Calculated Young's modulus and mean nearest-neighbour distance of crystals that contain arsenic

Calculated Young's modulus and mean nearest-neighbour distance are given for 13 crystals that contain arsenic. The calculations used PBEsol and were run in GPAW 26.7.0.

```
crystal	structure	Young's modulus (GPa)	mean nearest-neighbour distance (Å)
Al2GaAs3	P3m1	101.50	2.46
AlIn3As4	P-43m	76.34	2.53
Al6AsP5	Cm	113.35	2.38
GaAlAs2	Pmc2_1	100.55	2.46
Be2SiSnAs4	I-4	119.54	2.31
NaMnAs	P4/nmm	71.13	2.66
Ga2InAs3	I-4m2	87.35	2.50
AlBAs2	P-4m2	152.06	2.22
MgZnAsI	P3m1	25.26	2.51
Y2VAsO8	I-4m2	143.55	1.81
Ca2AsCl	R-3m	52.25	2.91
TaCu3As2I2	Cmm2	48.42	2.45
Be2SiGeAs3P	P1	140.84	2.23
```

In this table the Young's modulus is highest for AlBAs2 and lowest for MgZnAsI, with values of 152.06 GPa and 25.26 GPa. In general, the Young's modulus is lower where the mean nearest-neighbour distance is larger. The relation is a tendency, not a rule. AlIn3As4 and TaCu3As2I2 do not follow this tendency. AlIn3As4 has the larger mean nearest-neighbour distance (2.53 Å against 2.45 Å), but its Young's modulus (76.34 GPa) is higher than that of TaCu3As2I2 (48.42 GPa).